The mean nearest-neighbour distance, band gap, density and formation energy given below were computed for 9 crystals that contain scandium at the MS2 level, with GPAW used for all runs.

| crystal | mean nearest-neighbour distance (Å) | band gap (eV) | density (g/cm³) | formation energy (eV/atom) |
|---|---|---|---|---|
| ScHF2 (P4/mmm) | 1.98 | 3.8 | 2.201 | -2.7208 |
| Li2YScS4 (C2/m) | 2.61 | 2.1 | 3.013 | -2.0018 |
| Li2ScAsS4 (C2/m) | 2.57 | 1.9 | 3.064 | -1.2940 |
| ScN (P6_3/mmc) | 2.15 | 0.8 | 3.652 | -1.9197 |
| ScCuNF (P3m1) | 1.94 | 0.9 | 3.975 | -1.3352 |
| ScN (rock salt) | 2.25 | 0.3 | 4.311 | -2.0638 |
| YScN2 (P3m1) | 2.21 | 1.3 | 4.387 | -1.7439 |
| ScInN2 (P4/mmm) | 2.28 | 0.7 | 6.499 | -0.8802 |
| ScAuSi (half-Heusler) | 2.66 | 0.4 | 7.702 | -0.6066 |

Where a crystal has a larger band gap than another, its density is in most cases lower. A counterexample is given by YScN2 and ScN (P6_3/mmc). Although YScN2 has the larger band gap (1.3 eV against 0.8 eV), a higher density is obtained for it (4.387 g/cm³ against 3.652 g/cm³). The largest band gap in the table is found for ScHF2 (3.8 eV), and the smallest band gap for ScN (rock salt) (0.3 eV).